# Computed density, longitudinal speed of sound, estimated Vickers hardness and transverse speed of sound for crystals of space group P1

For 12 crystals of space group P1, the density, longitudinal speed of sound, estimated Vickers hardness and transverse speed of sound have been calculated with PET-MAD-S 1.6, using UPET 0.3.1. The results are collected in the table below.

```
crystal       density (g/cm³)  longitudinal speed of sound (km/s)  estimated Vickers hardness (GPa)  transverse speed of sound (km/s)
Al3Ga5P4N4               4.18                               7.205                              11.0                              4.17
Ga2InB3As2P4             4.50                               6.343                               9.7                              3.77
Ga2BSbP2                 4.85                               5.881                               9.3                              3.57
Ga3In2AsN4               6.38                               5.941                              10.4                              3.28
Ga4B2Sb3P3               5.16                               5.388                               8.2                              3.24
Al2Ga4As3P3              4.17                               5.582                               6.6                              3.24
Al5InSbAs3P2             3.80                               5.483                               5.5                              3.09
Ga4B2Sb5P                5.62                               4.781                               7.0                              2.87
AlGaIn6P8                4.41                               5.067                               5.2                              2.78
AlGa2InSb3P              4.99                               4.200                               4.2                              2.36
In10SbAs6P3              5.34                               4.116                               3.8                              2.18
In10Sb3As6P              5.53                               3.888                               3.6                              2.07
```

On the whole, transverse speed of sound and longitudinal speed of sound move in the same direction across the table, although individual crystals depart from this. Ga2BSbP2 and Ga3In2AsN4 form an exception: the higher transverse speed of sound belongs to Ga2BSbP2 (3.57 km/s, compared with 3.28 km/s), whereas its longitudinal speed of sound (5.881 km/s) is lower than that of Ga3In2AsN4 (5.941 km/s). A distinction can be drawn between the 7 crystals that contain antimony, with a mean longitudinal speed of sound of 4.820 km/s, and the rest, with 6.028 km/s. The longitudinal speed of sound ranges from 3.888 km/s for In10Sb3As6P to 7.205 km/s for Al3Ga5P4N4.